Calculated density and mean nearest-neighbour distance for crystals that contain gallium

The table below covers 15 crystals that contain gallium. The density and mean nearest-neighbour distance in it were calculated with PBEsol, using VASP. The mean atomic mass isn't something we calculated. It follows directly from the formula.

```json
[
  {"crystal": "Sc3GaC", "structure": "Pm-3m", "density (g/cm³)": 4.1, "mean nearest-neighbour distance (Å)": 2.4014, "mean atomic mass (u)": 43.32},
  {"crystal": "Al4Ga3Sb5As2", "structure": "R3m", "density (g/cm³)": 4.7, "mean nearest-neighbour distance (Å)": 2.5787, "mean atomic mass (u)": 76.84},
  {"crystal": "Al4Ga4Sb6PN", "structure": "I-42m", "density (g/cm³)": 4.8, "mean nearest-neighbour distance (Å)": 2.4468, "mean atomic mass (u)": 72.65},
  {"crystal": "AlGa2InSb3P", "structure": "P1", "density (g/cm³)": 5.0, "mean nearest-neighbour distance (Å)": 2.5383, "mean atomic mass (u)": 84.69},
  {"crystal": "Ga2SbP", "structure": "Pmc2_1", "density (g/cm³)": 5.1, "mean nearest-neighbour distance (Å)": 2.4306, "mean atomic mass (u)": 73.05},
  {"crystal": "GaIn2Sb2P", "structure": "I-4m2", "density (g/cm³)": 5.4, "mean nearest-neighbour distance (Å)": 2.6197, "mean atomic mass (u)": 95.64},
  {"crystal": "YSc3GaInN6", "structure": "Cm", "density (g/cm³)": 5.8, "mean nearest-neighbour distance (Å)": 2.1931, "mean atomic mass (u)": 41.03},
  {"crystal": "ZnGa6SiN8", "structure": "P-42m", "density (g/cm³)": 5.8, "mean nearest-neighbour distance (Å)": 1.8698, "mean atomic mass (u)": 38.99},
  {"crystal": "LaGaO3", "structure": "Pnma", "density (g/cm³)": 7.2, "mean nearest-neighbour distance (Å)": 2.0640, "mean atomic mass (u)": 51.33},
  {"crystal": "GaInO3", "structure": "Pnma", "density (g/cm³)": 7.3, "mean nearest-neighbour distance (Å)": 2.0183, "mean atomic mass (u)": 46.51},
  {"crystal": "Ba2TaGaN4", "structure": "P4mm", "density (g/cm³)": 7.4, "mean nearest-neighbour distance (Å)": 2.1430, "mean atomic mass (u)": 72.67},
  {"crystal": "Hf2GaAgO6", "structure": "P4/mmm", "density (g/cm³)": 8.1, "mean nearest-neighbour distance (Å)": 2.1630, "mean atomic mass (u)": 63.06},
  {"crystal": "ScTaGa2", "structure": "Pmn2_1", "density (g/cm³)": 8.7, "mean nearest-neighbour distance (Å)": 2.5800, "mean atomic mass (u)": 91.34},
  {"crystal": "GaRu", "structure": "CsCl type", "density (g/cm³)": 10.6, "mean nearest-neighbour distance (Å)": 2.5899, "mean atomic mass (u)": 85.40},
  {"crystal": "GaInPt", "structure": "half-Heusler", "density (g/cm³)": 10.7, "mean nearest-neighbour distance (Å)": 2.6716, "mean atomic mass (u)": 126.54}
]
```

There's a tendency here. Where the mean atomic mass is higher, the mean nearest-neighbour distance is usually larger as well. Not every crystal fits, though. LaGaO3 has a mean atomic mass of 51.33 u against 41.03 u for YSc3GaInN6, but its mean nearest-neighbour distance, at 2.0640 Å, is smaller than the 2.1931 Å of YSc3GaInN6. The mean nearest-neighbour distance spans from 1.8698 Å for ZnGa6SiN8 up to 2.6716 Å for GaInPt.